The table lists the volume per atom, Poisson's ratio, minimum optical phonon frequency and elastic constant C33 of 9 crystals of two elements, calculated with MACE-MPA-0 in MACE.

| crystal | volume per atom (Å³) | Poisson's ratio | min. optical phonon at Γ (cm⁻¹) | C33 (GPa) |
|---|---|---|---|---|
| SrSi2 (P6/mmm) | 23.0 | 0.3429 | −88.5 | 71.20 |
| Ba2O3 (I4_1md) | 19.6 | 0.3666 | 26.0 | 95.05 |
| Si5Sn3 (R3m) | 25.7 | 0.3390 | 46.6 | 124.52 |
| Ta3Cr5 (P4/mmm) | 14.2 | 0.3412 | 52.5 | 365.32 |
| AcN (wurtzite) | 25.1 | 0.3942 | 61.0 | 48.78 |
| CuIr2 (I4/mcm) | 13.7 | 0.4125 | 64.2 | 448.79 |
| InPd5 (P-62m) | 16.2 | 0.3614 | 74.9 | 242.05 |
| PtRh2 (R32) | 14.6 | 0.3391 | 80.2 | 328.57 |
| MnB2 (P6/mmm) | 7.1 | 0.2207 | 384.0 | 275.79 |

Where the volume per atom is larger, the elastic constant C33 is usually lower. One departure from the trend concerns Si5Sn3 and SrSi2. The volume per atom is 25.7 Å³ for Si5Sn3 and 23.0 Å³ for SrSi2, while the elastic constant C33 is 124.52 GPa and 71.20 GPa respectively, so the elastic constant C33 of Si5Sn3 is higher. The elastic constant C33 is highest for CuIr2, with 448.79 GPa, and lowest for AcN, with 48.78 GPa. Imaginary phonon frequencies are listed as negative values in the table. Their presence shows that the structure is not stable in this form.